The table lists the density, extinction coefficient at 193 nm, volume per atom and formation energy of 12 crystals that contain aluminium. All values were calculated with HSE06 in VASP.

| crystal | structure | density (g/cm³) | extinction coefficient at 193 nm | volume per atom (Å³) | formation energy (eV/atom) |
|---|---|---|---|---|---|
| LaYAl2O6 | P4/mmm | 6.1 | 0.122 | 10.3 | -3.445 |
| La2AlGaO6 | R-3 | 6.9 | 0.029 | 11.3 | -3.170 |
| Sr2TaAlO6 | Fm-3m | 6.7 | 0.466 | 11.8 | -3.211 |
| Sr2TaAlO6 | P4/mmm | 6.7 | 0.603 | 11.9 | -3.162 |
| AlGaCu2Se4 | I-4 | 5.1 | 1.690 | 22.0 | -0.733 |
| AlGaAu2Se4 | I-4 | 6.9 | 1.409 | 24.4 | -0.519 |
| AlGaAg2Se4 | I-4 | 5.2 | 1.581 | 24.9 | -0.683 |
| Al2TeS2 | I4_1md | 3.2 | 1.761 | 25.7 | -1.001 |
| AlGaTeS2 | Imm2 | 3.7 | 1.834 | 26.0 | -0.838 |
| Al2TeSeS | Cc | 3.6 | 2.007 | 27.2 | -0.940 |
| Al3GaTe2Se2S2 | P1 | 3.8 | 2.041 | 27.4 | -0.864 |
| AlGaTeSeS | Cc | 4.0 | 2.065 | 27.6 | -0.789 |

The extinction coefficient at 193 nm ranges from 0.029 for La2AlGaO6 to 2.065 for AlGaTeSeS. The extinction coefficient at 193 nm and the volume per atom tend to rise together. A higher extinction coefficient at 193 nm is mostly found with a larger volume per atom. LaYAl2O6 is an exception. Its extinction coefficient at 193 nm is higher than that of La2AlGaO6 (0.122 against 0.029). Yet its volume per atom, 10.3 Å³, is smaller than that of La2AlGaO6, 11.3 Å³. For AlGaCu2Se4 1.690, AlGaAg2Se4 1.581, AlGaAu2Se4 1.409, a single element moves down its group. Each step lowers the extinction coefficient at 193 nm. Averaged over the 4 crystals that contain oxygen, the extinction coefficient at 193 nm is 0.305. Averaged over the others, it is 1.798.